This table collects calculated values of formation energy, density and band gap for 15 crystals that contain oxygen. The calculations used PBEsol as implemented in the unnamed code. Unlike the other columns, the mean atomic mass requires no calculation beyond the formula.

| crystal | structure | mean atomic mass (u) | formation energy (eV/atom) | density (g/cm³) | band gap (eV) |
|---|---|---|---|---|---|
| ZrHf2WO8 | P-4m2 | 63 | -2.978 | 9.91 | 0.000 |
| SrGeCO | P3m1 | 47 | 0.136 | 4.19 | 0.000 |
| SrZnOsO4 | I4mm | 58 | -1.408 | 7.55 | 0.000 |
| ZnCd2SnO4 | P3m1 | 59 | -1.049 | 6.36 | 0.000 |
| VWO5 | I4mm | 45 | -2.133 | 4.55 | 0.000 |
| Mg5CuO6 | Cm | 23 | -2.313 | 3.52 | 0.000 |
| SrCaGe2O6 | Pmma | 37 | -2.305 | 5.71 | 0.533 |
| PbSb2O6 | R3 | 61 | -1.190 | 6.85 | 0.986 |
| Mg5Sn2O7 | C2/m | 34 | -2.193 | 4.52 | 1.062 |
| CaTi2PbO6 | Pmm2 | 44 | -2.797 | 5.75 | 2.369 |
| WSiO5 | Pm | 42 | -2.228 | 5.13 | 2.656 |
| BaZr2PbO6 | P4/mmm | 62 | -2.931 | 7.18 | 3.288 |
| Si3SnO8 | Immm | 28 | -2.404 | 5.13 | 3.560 |
| Mg2AlInP2O10 | P2_1 | 26 | -2.489 | 3.22 | 3.822 |
| LuYO3 | R3c | 62 | -3.589 | 7.49 | 4.228 |

At 9.91 g/cm³, the density of ZrHf2WO8 is the highest in the table. At the other end stands Mg2AlInP2O10, with 3.22 g/cm³. As a rule, a higher mean atomic mass goes with a higher density, though the rule need not hold for every pair. Compare SrGeCO with SrCaGe2O6. The mean atomic mass is 47 u for SrGeCO and 37 u for SrCaGe2O6. The density, however, is 4.19 g/cm³ for SrGeCO and 5.71 g/cm³ for SrCaGe2O6, so it is lower for SrGeCO. The atoms in SrGeCO are heavier than those in SrCaGe2O6. They also occupy more room, 18.6 Å³ per atom against 10.7 Å³. The volume difference is the larger effect, and it makes SrGeCO the less dense crystal. With a mean atomic mass of 63 u, ZrHf2WO8 is close to BaZr2PbO6 at 62 u. Its density of 9.91 g/cm³, however, lies well apart from the 7.18 g/cm³ of BaZr2PbO6. For the 3 crystals that contain magnesium, the mean density is 3.75 g/cm³. It is 6.32 g/cm³ for all other crystals.